### Crystals of space group P-62m that contain silicon compared by lattice parameter a and density

In this section we look at 10 crystals of space group P-62m that contain silicon, whose lattice parameter a and density were calculated with PET-OMAD-S in UPET 0.3.1 and are given in the table below.

```
crystal    a (Å)  density (g/cm³)
V10Si3Sn3   7.35             6.72
Ni6Si2B     6.09             7.76
ScAuSi      6.69             8.81
HfMoSi      7.00            10.38
TaMoSi      6.88            11.24
PdPtSi      6.41            12.87
HfOsSi      6.57            14.26
Pt2Si       6.51            16.16
Pt6Si2Ge    6.61            16.37
Pt6Si2Pb    6.90            16.66
```

Setting the lattice parameter a beside the density, we see no recognizable trend in the values of this table.